## Results for crystals of three elements: volume per atom and net spin moment per atom

The following 14 crystals of three elements were calculated with PBE in VASP, and the table gives their volume per atom and net spin moment per atom. Unlike the other columns, the mean atomic mass is obtained from the formula and not computed.

```
crystal     structure  mean atomic mass (u)  volume per atom (Å³)  net moment per atom (μB)
Al2FeB6          R-3m                    19                  8.21                      0.22
FeCo2C           Pnma                    46                  9.28                      1.00
LaCrAl4          Pmma                    50                 19.33                      0.39
Y2FeSi2          C2/m                    58                 18.93                      0.00
Ca4LaCo5       P2_1/m                    59                 22.55                      0.41
ZrCoSi           Pnma                    59                 14.83                      0.00
Co2Ni7Cu19       P4mm                    62                 11.54                      0.15
Y2Mn12As7         P-3                    65                 14.88                      1.38
Ga3Ni2Ge        Fd-3m                    67                 14.78                      0.00
Fe2Co3Pd3        Pmmm                    76                 12.97                      1.51
Co6CuSn4         R-3m                    81                 14.94                      0.00
Y12Co5Bi         Immm                    87                 24.87                      0.01
Hf3NbFe8         P3m1                    90                 13.86                      0.97
Eu2SeS           R-3m                   104                 26.55                      3.49
```

Sorting the crystals by mean atomic mass gives no systematic ordering of the net spin moment per atom.

PBE usually gives volumes slightly larger than measured, and hence densities slightly too low.